**Crystals of space group R-3m: density and volume per atom**

None of the values in this table are measured. The density and volume per atom of these 15 crystals of space group R-3m come from PBE calculations carried out in VASP 6.6.1. PBE usually gives volumes slightly larger than measured, and so densities slightly too low.

```
crystal	density (g/cm³)	volume per atom (Å³)
RbCd4As3	5.6	28.242
Ge4SnSe5	5.6	23.677
CaNi4O8	4.2	12.239
Li4GaBSb2	4.2	17.268
Zr2Rh3Mo	9.5	17.042
MgCd4O5	7.2	12.865
In5Bi	6.6	33.065
TiCrC2	5.6	9.212
AuPt4	20.2	16.039
LuRuS2	8.4	16.745
Ge3Sn3As8	5.5	25.505
Li4ICl3	2.8	19.638
TlAuO2	12.0	15.011
BaPb3	9.0	34.840
Mg3CdO4	4.9	10.586
```

Of all the crystals listed, AuPt4 has the highest density (20.2 g/cm³) and Li4ICl3 the lowest (2.8 g/cm³). Sorting the table by volume per atom does not put the density in any recognisable order. To get the density, divide the mean atomic mass (in u) by the volume per atom (in Å³) and multiply by 1.6605. This gives the density in g/cm³.